# Results for crystals of three elements: densities of states near the Fermi level

The calculations used LAK as implemented in VASP. They were carried out for 11 crystals of three elements. The table gives the resulting densities of states near the Fermi level. Each crystal structure was first relaxed with PBE+D3(BJ). The present values were calculated afterwards. The mean atomic mass depends only on the formula. It is not an output of the calculations.

| crystal | structure | DOS within 0.2 eV of the Fermi level (states/eV per atom) | mean atomic mass (u) |
|---|---|---|---|
| VMoS4 | P-6m2 | 0.118 | 46 |
| TaMnS4 | P-6m2 | 0.328 | 61 |
| SnTeS | P-3m1 | 0.363 | 93 |
| LiW3S6 | P-3m1 | 0.453 | 75 |
| Fe4Te3Se | P4mm | 0.596 | 86 |
| WAsBr | P-6m2 | 0.657 | 113 |
| TaBiS4 | P-6m2 | 0.689 | 86 |
| TaBiSe4 | P-6m2 | 0.695 | 118 |
| MoSbF | P-6m2 | 0.798 | 79 |
| TaBiTe4 | P-6m2 | 0.799 | 150 |
| TaTeS | P-6m2 | 1.082 | 114 |

The density of states near the Fermi level ranges from 0.118 states/eV per atom for VMoS4 to 1.082 states/eV per atom for TaTeS. Crystals with a higher mean atomic mass mostly have a higher density of states near the Fermi level as well.

An exception appears with SnTeS and MoSbF. With 93 u, SnTeS has the higher mean atomic mass, while MoSbF has 79 u. The density of states near the Fermi level of SnTeS, 0.363 states/eV per atom, is lower than the 0.798 states/eV per atom of MoSbF. The series TaBiS4 0.689 states/eV per atom, TaBiSe4 0.695 states/eV per atom, TaBiTe4 0.799 states/eV per atom differs in one element only. That element moves down its group, and the density of states near the Fermi level grows with each step. A similar mean atomic mass does not imply a similar density of states near the Fermi level. WAsBr has 113 u and TaTeS has 114 u. The densities of states near the Fermi level are 0.657 states/eV per atom and 1.082 states/eV per atom.